LDA calculations performed in GPAW provide the minimum direct gap, ionisation energy and electron affinity of the 10 films that contain fluorine collected here. All values refer to crystal structures that had been relaxed with r2SCAN in an earlier step.

| crystal | crystal structure | film | minimum direct gap (eV) | ionisation energy (eV) | electron affinity (eV) |
|---|---|---|---|---|---|
| GaInF6(11-20) | R-3 | 12.9 Å | 3.1 | 10.0 | 6.857 |
| RbAsF6(11-20) | R-3 | 3.8 Å | 5.6 | 9.0 | 3.459 |
| Cs2PtH3F3(110) | Fmm2 | 12.4 Å | 2.3 | 5.6 | 3.332 |
| BaCdAsF(100) | P4/nmm | 8.8 Å | 0.8 | 3.7 | 2.894 |
| BeF2(0001) | P3_121 | 10.6 Å | 6.6 | 9.2 | 2.630 |
| PbF2(001) | Pnma | 7.6 Å | 4.5 | 6.5 | 2.240 |
| K2SiF6(110) | Fm-3m | 8.6 Å | 6.5 | 8.4 | 1.833 |
| CaF2(111) | fluorite | 18.8 Å | 7.0 | 8.4 | 1.671 |
| Ca2SF2(10-11) | P-3m1 | 9.0 Å | 1.1 | 2.6 | 1.486 |
| RbNaF2(110) | P4/mmm | 13.2 Å | 4.5 | 5.9 | 1.349 |

With 10.0 eV, GaInF6(11-20) has the highest ionisation energy of all entries, whereas the ionisation energy of Ca2SF2(10-11), 2.6 eV, is the lowest. Minimum direct gap and ionisation energy are positively correlated in this set: crystals whose minimum direct gap is larger mostly have a higher ionisation energy. K2SiF6(110) and GaInF6(11-20) run counter to this tendency. With 6.5 eV, K2SiF6(110) has a larger minimum direct gap than GaInF6(11-20) with 3.1 eV, but a lower ionisation energy: 8.4 eV compared with 10.0 eV.